Point defects in crystals that contain niobium: change in volume per atom and distance to the site's neighbours

The table lists the change in volume per atom and distance to the site's neighbours of 7 point defects in crystals that contain niobium. All values were calculated with PBEsol in GPAW.

```
crystal,crystal structure,defect,change in volume (%),mean distance to neighbours (Å)
K3Nb3B2O12,P31m,"Ba-doped, cell of 40 atoms",-0.388,3.03
NbMo2,CdI2 type,"25% Sn, +2.4% biaxial strain in the (0001) plane",1.113,2.83
NbP,Fdd2,"25% S, +0.75% biaxial strain in the (110) plane",-0.464,2.53
Nb3Sn,Pm-3n,25% Sb,-0.321,2.92
TaNb3P4,Cm,16.7% Mo,-1.327,2.49
TiNbRu2,P4/mmm,"12.5% Ag, +1% biaxial strain in the (001) plane",0.174,2.78
Nb3C2I,P-3m1,16.7% W,-1.831,2.12
```

- In this table, the distance to the site's neighbours tends to be larger where the change in volume per atom is larger.
- Compare NbMo2 with 25% Sn with Ba-doped K3Nb3B2O12. The change in volume per atom of NbMo2 with 25% Sn is larger, at 1.113 % versus -0.388 %. Its distance to the site's neighbours, at 2.83 Å versus 3.03 Å, is smaller all the same.
- NbMo2 with 25% Sn has the largest change in volume per atom in the table, at 1.113 %. Nb3C2I with 16.7% W has the smallest, at -1.831 %.